**Calculated density of states near the Fermi level, density and mean nearest-neighbour distance for crystals of three elements**

This table collects calculated density of states near the Fermi level, density and mean nearest-neighbour distance for 6 crystals of three elements, obtained with BEEF-vdW in VASP 6.6.1.

| crystal | structure | DOS within 0.2 eV of the Fermi level (states/eV per atom) | density (g/cm³) | mean nearest-neighbour distance (Å) |
|---|---|---|---|---|
| Ti4C3O | R-3m | 0.4 | 4.93 | 2.1216 |
| Hf4C3O | R-3m | 0.3 | 12.71 | 2.2695 |
| Zr4C3O | R-3m | 0.3 | 6.65 | 2.2992 |
| InBSb2 | P3m1 | 0.3 | 5.66 | 2.4727 |
| MnGa4Ir3 | Im-3m | 0.6 | 13.44 | 2.6335 |
| Nb2PtW | Amm2 | 1.1 | 13.79 | 2.7706 |

Nb2PtW has the highest density in the table, 13.79 g/cm³, and Ti4C3O has the lowest, 4.93 g/cm³. The density and the mean nearest-neighbour distance tend to rise together: a higher density usually goes with a larger mean nearest-neighbour distance. Hf4C3O and InBSb2 break the pattern. The density is 12.71 g/cm³ for Hf4C3O and 5.66 g/cm³ for InBSb2, yet the mean nearest-neighbour distance of Hf4C3O, 2.2695 Å, is smaller than the 2.4727 Å of InBSb2. The density increases at every step in the series Ti4C3O 4.93 g/cm³, Zr4C3O 6.65 g/cm³, Hf4C3O 12.71 g/cm³, where one element is replaced by the next one down its group.